### Crystals that contain titanium compared by densities of states near the Fermi level

I ran v2-sregTM calculations in VASP for 8 crystals that contain titanium, and the table collects the resulting densities of states near the Fermi level. The structures themselves come from an earlier relaxation with r2SCAN. I include the mean atomic mass for reference. It depends only on the formula.

| crystal | mean atomic mass (u) | DOS within 0.2 eV of the Fermi level (states/eV per atom) |
|---|---|---|
| TiIr (CsCl type) | 120.04 | 1.7 |
| TiAlPt2 (P4/mmm) | 116.25 | 0.7 |
| Ti2RuMo (Heusler) | 73.19 | 1.0 |
| Ti6InSn (Pm-3) | 65.09 | 1.5 |
| TiGe2 (P6_222) | 64.38 | 0.4 |
| TiSe (NiAs type) | 63.42 | 0.6 |
| TiAlCu2 (P4/mmm) | 50.49 | 0.5 |
| ZrTiCN (R3m) | 41.28 | 0.3 |

Crystals with a higher density of states near the Fermi level mostly turn out to have a higher mean atomic mass as well. The tendency does not hold for Ti6InSn compared with TiAlPt2. Although the density of states near the Fermi level of Ti6InSn is higher (1.5 states/eV per atom against 0.7 states/eV per atom), its mean atomic mass, 65.09 u, is lower than the 116.25 u of TiAlPt2. TiIr has the highest density of states near the Fermi level here (1.7 states/eV per atom), while ZrTiCN sits at the other end with 0.3 states/eV per atom.